In this example we computed the mean nearest-neighbour distance, bulk modulus and longitudinal speed of sound of 11 crystals of three elements. Every calculation used SevenNet-l3i5 and was run in SevenNet 0.13.0.

| crystal | structure | mean nearest-neighbour distance (Å) | bulk modulus (GPa) | longitudinal speed of sound (km/s) |
|---|---|---|---|---|
| NbV2B6 | R-3m | 1.95 | 294.91 | 9.3 |
| GaIrO4 | I4_1md | 1.96 | 212.67 | 6.2 |
| SbNO | I2_12_12_1 | 1.96 | 22.45 | 3.0 |
| Ta2Nb3N5 | C2/m | 2.17 | 276.60 | 6.0 |
| Cd3CS | Pmmm | 2.41 | 55.56 | 3.4 |
| Co3NiCu4 | Pm | 2.48 | 197.66 | 5.7 |
| LiPtSi | half-Heusler | 2.48 | 108.90 | 3.9 |
| Mn2CoPd | P4/mmm | 2.55 | 163.45 | 5.4 |
| ZrHfS4 | P2_1/m | 2.57 | 72.01 | 4.7 |
| Hg6Se5S | R3 | 2.66 | 42.98 | 2.8 |
| Hf8AlGa3 | P422 | 2.79 | 120.87 | 3.9 |

Looking down the longitudinal speed of sound column, we found the largest value for NbV2B6 (9.3 km/s) and the smallest for Hg6Se5S (2.8 km/s). As a rule, a higher bulk modulus went along with a higher longitudinal speed of sound in this table. The rule was a tendency, and it had exceptions. Not all crystals followed this. Compared with ZrHfS4, Hf8AlGa3 had a higher bulk modulus, 120.87 GPa against 72.01 GPa, and still a lower longitudinal speed of sound, 3.9 km/s against 4.7 km/s.